# Results for crystals of four elements (minimum direct gaps)

For this table I ran VASP with evGW0@r2SCAN on 8 crystals of four elements and took their minimum direct gaps from the output. The crystal structures I started from were relaxed with HSE06+D3. I added the mean atomic mass for comparison, but it comes straight from the formula rather than from the calculations.

| crystal | structure | minimum direct gap (eV) | mean atomic mass (u) |
|---|---|---|---|
| H4SeCN2 | Pmc2_1 | 5.69 | 15.38 |
| TeH4CN2 | Pnma | 5.13 | 21.46 |
| Ga7InTe3Se5 | P3m1 | 1.45 | 86.28 |
| RuC3Br2O3 | C2/m | 5.28 | 38.32 |
| Bi3SbTe4Se2 | Pm | 0.54 | 141.70 |
| H4CSN2 | Pmc2_1 | 6.35 | 9.51 |
| W2TeSe2S | P3m1 | 1.43 | 114.21 |
| H4CN2O | Pnma | 8.22 | 7.51 |

H4CN2O comes out on top in minimum direct gap at 8.22 eV, while Bi3SbTe4Se2 sits at the bottom with 0.54 eV. As far as I can see, minimum direct gap tends to drop as mean atomic mass rises in this set.

One case that goes against this is RuC3Br2O3 and TeH4CN2: RuC3Br2O3 has the higher mean atomic mass of the two (38.32 u against 21.46 u), yet its minimum direct gap of 5.28 eV is larger than the 5.13 eV of TeH4CN2. I averaged the minimum direct gap separately: 6.13 eV for the 5 crystals that contain carbon, and 1.14 eV for the rest.